For 6 crystals of space group P-62c, the lattice parameter c, minimum direct gap and volume per atom were obtained from PBEsol calculations carried out in Quantum ESPRESSO, and the results are compiled below.

| crystal | c (Å) | minimum direct gap (eV) | volume per atom (Å³) |
|---|---|---|---|
| BaAlBO3F2 | 9.330 | 6.40 | 12.01 |
| BaGaBO3F2 | 9.526 | 5.41 | 12.30 |
| BaScBO3F2 | 9.563 | 5.35 | 12.79 |
| BaInBO3F2 | 9.690 | 4.18 | 13.15 |
| BaAlGaO3F2 | 8.217 | 4.06 | 13.06 |
| BaAlGaBr2O3 | 10.852 | 2.67 | 18.64 |

With 6.40 eV, the minimum direct gap of BaAlBO3F2 is the largest in the set. The smallest minimum direct gap, 2.67 eV, is calculated for BaAlGaBr2O3. A larger volume per atom is generally accompanied by a smaller minimum direct gap, although the trend is not strict.

This tendency is not followed by BaInBO3F2 and BaAlGaO3F2. Although the volume per atom of BaInBO3F2 is larger (13.15 Å³ against 13.06 Å³), its minimum direct gap of 4.18 eV is larger than the 4.06 eV of BaAlGaO3F2. The mean minimum direct gap is 4.05 eV for the 3 members that contain gallium and 5.31 eV for the remainder of the set. A steady decline in minimum direct gap is observed along the series BaAlBO3F2 6.40 eV, BaGaBO3F2 5.41 eV, BaInBO3F2 4.18 eV, in which one element is exchanged for successively heavier members of the same group.